### Results for crystals of two elements: Fermi velocity, density and volume per atom

Calculated values of Fermi velocity, density and volume per atom are given below for 13 crystals of two elements. All calculations were performed with PBE+D3 in GPAW.

| crystal | mean Fermi velocity (×10⁵ m/s) | density (g/cm³) | volume per atom (Å³) |
|---|---|---|---|
| BaSn (Cmcm) | 3.406 | 5.425 | 39.183 |
| SrHg (CsCl type) | 6.186 | 7.741 | 30.914 |
| CaHg (CsCl type) | 7.835 | 7.546 | 26.480 |
| AuSn2 (fluorite) | 9.541 | 9.526 | 25.239 |
| AuSn (NiAs type) | 11.469 | 11.468 | 22.854 |
| CdSe (rock salt) | 4.217 | 6.986 | 22.745 |
| CeS (rock salt) | 1.312 | 6.364 | 22.463 |
| GaAs (NiAs type) | 8.200 | 6.204 | 19.357 |
| Ga2Au (antifluorite) | 11.253 | 9.760 | 19.078 |
| CdAg (CsCl type) | 14.444 | 9.655 | 18.944 |
| LiAg2 (P-3m1) | 11.127 | 7.713 | 15.981 |
| ZnAu (R-3m) | 11.011 | 13.724 | 15.872 |
| ZnAg (CsCl type) | 14.054 | 9.189 | 15.654 |

In general, the density is higher where the Fermi velocity is higher. Not all crystals follow this pattern. For ZnAg, the Fermi velocity is 14.054 ×10⁵ m/s and thus higher than the 11.011 ×10⁵ m/s of ZnAu, while the density of ZnAg (9.189 g/cm³) is lower than that of ZnAu (13.724 g/cm³). Although the Fermi velocity is almost equal for LiAg2 (11.127 ×10⁵ m/s) and ZnAu (11.011 ×10⁵ m/s), the density differs clearly, at 7.713 g/cm³ against 13.724 g/cm³.